The table holds 9 crystals that contain boron. It lists their mean nearest-neighbour distance, band gap and formation energy. VASP 6.6.1 was used to compute these with optB88-vdW. The mean atomic mass does not come from the calculations. The formula fixes it.

```
crystal	structure	mean nearest-neighbour distance (Å)	band gap (eV)	formation energy (eV/atom)	mean atomic mass (u)
B4PN3	P-43m	1.670	1.999	-0.668	15
AlBN2	P-4m2	1.702	3.239	-1.190	16
Al2B2PN3	P-6m2	1.858	0.000	0.858	19
AlBAsN	Amm2	1.675	1.486	-0.625	32
InBN2	P-4m2	1.791	0.720	-0.089	38
AlIn2BN4	Cm	1.801	0.591	-0.374	40
Nb3B2C	Amm2	1.963	0.000	-0.337	52
InBAsN	Amm2	1.738	0.710	-0.110	54
LaCo2B2	I4/mmm	2.206	0.000	-0.519	56
```

Crystals with a larger band gap mostly have a smaller mean nearest-neighbour distance. This is a tendency, not a strict rule. AlBN2 and B4PN3 go against this tendency. AlBN2 has the larger band gap, 3.239 eV against 1.999 eV. Yet its mean nearest-neighbour distance is larger, 1.702 Å against 1.670 Å.